### Crystals of space group I-42m and their calculated volume per atom, band gap on the k-point mesh and maximum atomic spin moment

For 9 crystals of space group I-42m, the volume per atom, band gap on the k-point mesh and maximum atomic spin moment were obtained from PBE+U calculations in VASP and are collected in the following table. A gap below 0.1 eV counts as zero.

| crystal | volume per atom (Å³) | gap on the k-point mesh (eV) | max. spin moment of an atom (μB) |
|---|---|---|---|
| GdRu4Sn6 | 21.55 | 0.0 | 6.92 |
| Eu6Pd6Si17 | 20.05 | 0.0 | 6.68 |
| EuIn2Ir4Ge4 | 19.69 | 0.1 | 6.72 |
| GdIn2Ir4Si4 | 18.25 | 0.0 | 6.92 |
| BaMn2Al2O6 | 17.23 | 1.0 | 4.59 |
| Fe6PtGe2O9 | 13.85 | 1.2 | 3.74 |
| YCo2F8 | 12.21 | 0.0 | 3.06 |
| RbFe3F10 | 11.25 | 3.0 | 4.43 |
| Mg2VF8 | 10.69 | 1.7 | 1.00 |

A tendency for the band gap on the k-point mesh to be smaller in crystals whose volume per atom is larger can be seen in the table. An exception is found for EuIn2Ir4Ge4 and YCo2F8. The volume per atom of EuIn2Ir4Ge4 is larger (19.69 Å³ against 12.21 Å³), yet its band gap on the k-point mesh is larger (0.1 eV against 0.0 eV).